**Crystals of space group Pmm2: band gaps**

Below are 9 crystals of space group Pmm2. The columns give their band gaps. These values come from HSE06 calculations in PySCF. All structures had been relaxed with PBE before this step. The mean atomic mass is not a calculated result. It follows from the formula.

```
crystal      band gap (eV)  mean atomic mass (u)
Al3BAs2P2             1.44                 37.94
AlInAsP               1.58                 61.92
BaPbPI                0.47                125.60
GaInAsP               0.65                 72.61
BaPbAsI               0.52                136.59
Al2In2As3P            1.36                 67.42
AlIn3SbP3             0.99                 73.27
Al3BSb2As2            0.53                 60.64
Al2In2Sb3As           0.69                 90.48
```

The band gap ranges from 0.47 eV to 1.58 eV. The low end is BaPbPI. The high end is AlInAsP. The mean atomic mass mostly falls as the band gap grows. A few crystals may break this pattern. AlIn3SbP3 and Al3BSb2As2 go against this tendency. AlIn3SbP3 has the larger band gap, 0.99 eV against 0.53 eV. Yet its mean atomic mass is higher, 73.27 u against 60.64 u.